Calculated values of the work function, mean nearest-neighbour distance and band gap for 10 films with (11-20) faces are summarized below. The calculations used LDA as implemented in SIESTA.

\begin{tabular}{lrrrrr}
\hline
crystal & crystal structure & film & work function (eV) & mean nearest-neighbour distance (Å) & band gap (eV) \\
\hline
Cd2NF(11-20) & R-3m & 6.9 Å & 4.60 & 2.242 & 0.00 \\
Bi(11-20) & R-3m & 9.1 Å & 4.09 & 3.029 & 0.00 \\
TiS(11-20) & WC type & 11.3 Å & 3.59 & 2.411 & 0.00 \\
SrZrO2(11-20) & R3m & 7.3 Å & 1.88 & 2.089 & 0.00 \\
CoNi(11-20) & WC type & 7.4 Å & 4.52 & 2.341 & 0.00 \\
Al3Ir(11-20) & P6\_3/mmc & 8.6 Å & 4.54 & 2.470 & 0.00 \\
InAg(11-20) & WC type & 9.5 Å & 4.12 & 2.795 & 0.00 \\
Pb2TeSe(11-20) & R-3m & 6.7 Å & 4.54 & 3.028 & 0.00 \\
LiIr(11-20) & WC type & 4.0 Å & 3.59 & 2.538 & 0.00 \\
Li2AgPt3(11-20) & – & 8 Å, Ag at the surface & 4.78 & 2.562 & 0.00 \\
\hline
\end{tabular}

The mean nearest-neighbour distance does not follow the work function in any evident way here. With almost equal work functions (4.60 eV for Cd2NF(11-20), 4.54 eV for Pb2TeSe(11-20)), the two crystals still differ distinctly in mean nearest-neighbour distance: 2.242 Å against 3.028 Å. The largest mean nearest-neighbour distance in the table belongs to Bi(11-20) (3.029 Å), and the smallest to SrZrO2(11-20) (2.089 Å).